Effective electron mass, effective hole mass and band gap for a set of crystals of space group P-3m1 that contain sulfur

Below are the effective electron mass, effective hole mass and band gap for 6 crystals of space group P-3m1 that contain sulfur, calculated with PBEsol as implemented in GPAW 26.7.0.

```
crystal	electron mass (mₑ)	hole mass (mₑ)	band gap (eV)
CaMg2S3	0.47	0.50	2.66
Cs6Cu2SO	0.78	1.38	1.70
Mg3Te2S	0.25	0.32	0.43
KIrS2	0.43	0.91	1.20
CaAg2S2	0.15	0.36	0.75
Ca2MgS3	0.43	0.50	2.35
```

As a rough rule in this table, the band gap is larger for crystals whose effective electron mass is larger, although not every pair follows it. One pair that goes against the trend is Cs6Cu2SO and CaMg2S3. The effective electron mass is 0.78 mₑ for Cs6Cu2SO and 0.47 mₑ for CaMg2S3, while the band gap is 1.70 eV and 2.66 eV, so the band gap of Cs6Cu2SO is smaller despite its larger effective electron mass. The band gap is largest for CaMg2S3, at 2.66 eV, and smallest for Mg3Te2S, at 0.43 eV. Taking only the 3 crystals that contain calcium, the average band gap is 1.92 eV, compared with 1.11 eV for those that do not.